Band gap and lattice parameter a of crystals of space group R3m that contain yttrium

The table below lists the band gap and lattice parameter a of 15 crystals of space group R3m that contain yttrium, calculated with PBE in the unnamed code. No calculation is needed for the mean atomic mass, which is fixed by the formula of each crystal. Band gaps calculated with PBE are usually smaller than measured ones.

```
crystal    band gap (eV)  mean atomic mass (u)  a (Å)
LaY                  0.0                   114   3.69
Y2Ni2BiSb            0.2                   104   4.54
LiYTe2               1.5                    88   4.79
Lu2YAlN4             0.3                    65   3.30
YSc2In2N5            1.3                    48   3.33
YSc2InN4             0.8                    44   3.31
YSc5In2N8            0.7                    41   3.27
YSc3InN5             0.5                    41   3.29
YAlGa2N4             0.9                    39   3.13
YSc2Ga2N5            0.9                    39   3.21
YSc2GaN4             0.6                    38   3.25
YSc3GaN5             0.4                    36   3.23
YSc2AlN4             0.2                    33   3.20
YSc3BN5              0.0                    30   3.17
YSc2Al2N5            0.4                    30   3.15
```

- Of all entries, LiYTe2 has the largest lattice parameter a, at 4.79 Å, while YAlGa2N4 has the smallest lattice parameter a, at 3.13 Å.
- On the whole, mean atomic mass increases along with lattice parameter a: where the lattice parameter a is larger, the mean atomic mass is usually higher too.
- An exception is found for YSc2AlN4 and YAlGa2N4: YSc2AlN4 has the larger lattice parameter a of the two (3.20 Å against 3.13 Å), yet its mean atomic mass is lower (33 u against 39 u).
- A steady increase in lattice parameter a is seen when one element is replaced by the next one down its group: YSc2AlN4 3.20 Å, YSc2GaN4 3.25 Å, YSc2InN4 3.31 Å.
- Averaged over the 12 crystals that contain nitrogen, the lattice parameter a comes to 3.24 Å, while the other crystals give a mean of 4.34 Å.